Formation energies of crystals that contain gold

Calculations with PBE+D3(BJ), run in GPAW, supplied the formation energies of the 12 crystals that contain gold collected in the table below. The mean atomic mass shown alongside follows from the formula alone and is not a calculated result.

```
crystal,formation energy (eV/atom),mean atomic mass (u)
ScAuCl4 (C2/m),-1.43,64
LiAgAu2Cl8 (P-1),-0.66,66
GaAuCl4 (C2/m),-0.73,68
InAuCl4 (C2/m),-0.77,76
GaAuS2 (R3m),-0.31,83
AlAuSeS (R3m),-0.42,84
Ga2Au2SeS3 (P3m1),-0.19,89
GaAuSeS (Pmm2),-0.09,94
Au2WS4 (P-42m),-0.22,101
CuAuBr2 (P3m1),-0.15,105
GaAuSe2 (P-6m2),0.05,106
AuBr (wurtzite),0.07,138
```

As a rule, crystals with a higher formation energy here also have a higher mean atomic mass, though the pattern is not without exceptions. LiAgAu2Cl8 and InAuCl4 go against the tendency: LiAgAu2Cl8 has the higher formation energy of the two (−0.66 eV/atom against −0.77 eV/atom), while its mean atomic mass is lower (66 u against 76 u).